For 6 crystals of space group Amm2 that contain arsenic we compute the volume per atom and density with PBE+D3, using CP2K, and collect the results in the table below. The calculations do not produce the mean atomic mass. We obtain it from the formula.

| crystal | volume per atom (Å³) | density (g/cm³) | mean atomic mass (u) |
|---|---|---|---|
| AlB5As6 | 19.64 | 3.7 | 44.2 |
| Al4SbAs3 | 24.83 | 3.8 | 56.8 |
| Al4Sb3As | 28.08 | 4.1 | 68.5 |
| Ga4AsP3 | 21.27 | 4.4 | 55.8 |
| Ga4SbAs3 | 25.02 | 5.2 | 78.2 |
| Ga3InAs4 | 24.86 | 5.2 | 78.0 |

As a rule, though not without exception, the crystals with the higher mean atomic mass also show the larger volume per atom. One exception concerns Ga4SbAs3 and Al4Sb3As: Ga4SbAs3 has the higher mean atomic mass, 78.2 u compared with 68.5 u, but its volume per atom, 25.02 Å³, is smaller than the 28.08 Å³ of Al4Sb3As. Among these crystals, Al4Sb3As has the largest volume per atom, 28.08 Å³, and AlB5As6 the smallest, 19.64 Å³. The mean volume per atom is 25.98 Å³ among the 3 crystals that contain antimony and 21.92 Å³ among the others.